Below are elastic constant C33, lattice parameter a and elastic constant C13 for 6 crystals of space group P4/m that contain oxygen. All numbers come from our own PBE calculations in VASP 6.6.1.

| crystal | C33 (GPa) | a (Å) | C13 (GPa) |
|---|---|---|---|
| Li2TaNbO6 | 469 | 5.4195 | 49.96 |
| Li2TaSbO6 | 446 | 5.4098 | 51.38 |
| Na2TaNbO6 | 437 | 5.5423 | 61.55 |
| Li2TaAsO6 | 432 | 5.2142 | 61.78 |
| Li2TaPO6 | 422 | 5.0233 | 73.00 |
| Sr2HfSnO6 | 309 | 5.7616 | 92.09 |

The lattice parameter a is largest for Sr2HfSnO6 (5.7616 Å) and smallest for Li2TaPO6 (5.0233 Å). Comparing the lattice parameter a with the elastic constant C13 across the table reveals no clear pattern. Down one group of the periodic table the lattice parameter a increases step by step: Li2TaPO6 5.0233 Å, Li2TaAsO6 5.2142 Å, Li2TaSbO6 5.4098 Å.